### Computed volume per atom, density and formation energy for crystals that contain phosphorus

For 9 crystals that contain phosphorus, the table gives the volume per atom, density and formation energy as PET-OMAD-S calculations in UPET yield them.

\begin{tabular}{lrrr}
\hline
crystal & volume per atom (Å³) & density (g/cm³) & formation energy (eV/atom) \\
\hline
AlIn5P6 (P31m) & 24.488 & 4.45 & -0.259 \\
Al2GaIn3P6 (P1) & 22.713 & 3.98 & -0.348 \\
In8AsP7 (Cm) & 25.853 & 4.86 & -0.105 \\
GaB3P2N2 (Cm) & 10.993 & 3.63 & -0.242 \\
Al2PN (P-4m2) & 14.780 & 2.78 & -0.762 \\
Al3Ga3Sb5P (Cm) & 27.203 & 4.73 & -0.146 \\
B3SbAsP (Cm) & 14.096 & 5.11 & 0.014 \\
Al3Ga3Sb2As2P2 (Pm) & 23.786 & 4.34 & -0.274 \\
Al2In6AsP7 (P3m1) & 24.429 & 4.40 & -0.266 \\
\hline
\end{tabular}

As a rule, the crystals with the higher density also show the higher formation energy. Compare Al3Ga3Sb2As2P2 with GaB3P2N2: the density of Al3Ga3Sb2As2P2, 4.34 g/cm³, exceeds that of GaB3P2N2, 3.63 g/cm³, yet the formation energy of Al3Ga3Sb2As2P2, -0.274 eV/atom, is lower than the -0.242 eV/atom of GaB3P2N2. The 4 crystals that contain arsenic have a mean density of 4.68 g/cm³, the others one of 3.91 g/cm³.

The calculations say nothing about whether each of these crystals can be made, and some remain purely on paper.